**Values of volume per atom, density and degree of spin polarisation near the Fermi level in crystals that contain ruthenium**

The table lists the volume per atom, density and degree of spin polarisation near the Fermi level of 15 crystals that contain ruthenium. All values come from calculations with PBEsol in VASP.

```json
[
  {"crystal": "Ru6GeSn", "structure": "R-3m", "volume per atom (Å³)": 14.4, "density (g/cm³)": 11.5, "degree of spin polarisation (%)": 1.74},
  {"crystal": "AgRu", "structure": "Cmmm", "volume per atom (Å³)": 15.1, "density (g/cm³)": 11.5, "degree of spin polarisation (%)": 3.09},
  {"crystal": "CoRu3", "structure": "Imm2", "volume per atom (Å³)": 12.6, "density (g/cm³)": 12.0, "degree of spin polarisation (%)": 5.43},
  {"crystal": "Co3Ni3Ru2", "structure": "P4mm", "volume per atom (Å³)": 11.1, "density (g/cm³)": 10.4, "degree of spin polarisation (%)": 6.41},
  {"crystal": "CoRu3", "structure": "R-3m", "volume per atom (Å³)": 12.7, "density (g/cm³)": 11.8, "degree of spin polarisation (%)": 11.55},
  {"crystal": "Co3Ru", "structure": "P-6m2", "volume per atom (Å³)": 11.2, "density (g/cm³)": 10.3, "degree of spin polarisation (%)": 19.64},
  {"crystal": "TaAlCo5Ru", "structure": "Pmm2", "volume per atom (Å³)": 11.6, "density (g/cm³)": 10.8, "degree of spin polarisation (%)": 23.62},
  {"crystal": "Co2RhRu", "structure": "P2/m", "volume per atom (Å³)": 12.4, "density (g/cm³)": 10.7, "degree of spin polarisation (%)": 25.96},
  {"crystal": "NbCrRu2N4", "structure": "P3m1", "volume per atom (Å³)": 9.7, "density (g/cm³)": 8.6, "degree of spin polarisation (%)": 27.64},
  {"crystal": "MnCo2Ni2Ru5", "structure": "P4/mmm", "volume per atom (Å³)": 12.1, "density (g/cm³)": 10.9, "degree of spin polarisation (%)": 32.75},
  {"crystal": "HfVRuN3", "structure": "I4mm", "volume per atom (Å³)": 10.1, "density (g/cm³)": 10.2, "degree of spin polarisation (%)": 35.67},
  {"crystal": "TiRuO4", "structure": "Cmmm", "volume per atom (Å³)": 10.4, "density (g/cm³)": 5.6, "degree of spin polarisation (%)": 36.64},
  {"crystal": "Co8NiRu", "structure": "P3m1", "volume per atom (Å³)": 10.7, "density (g/cm³)": 9.8, "degree of spin polarisation (%)": 45.95},
  {"crystal": "AlRuN2", "structure": "P-4m2", "volume per atom (Å³)": 10.8, "density (g/cm³)": 6.0, "degree of spin polarisation (%)": 57.92},
  {"crystal": "ZrRuPb2O6", "structure": "R3m", "volume per atom (Å³)": 13.2, "density (g/cm³)": 8.9, "degree of spin polarisation (%)": 80.10}
]
```

As a rule, the density is lower where the degree of spin polarisation near the Fermi level is higher, with some exceptions. MnCo2Ni2Ru5 runs against this trend. Its degree of spin polarisation near the Fermi level is higher than that of Co3Ru (32.75 % against 19.64 %), yet its density is higher (10.9 g/cm³ against 10.3 g/cm³). ZrRuPb2O6 and TiRuO4 also break the tendency. The degree of spin polarisation near the Fermi level of ZrRuPb2O6 is higher (80.10 % against 36.64 %), but its density is higher, at 8.9 g/cm³ against 5.6 g/cm³.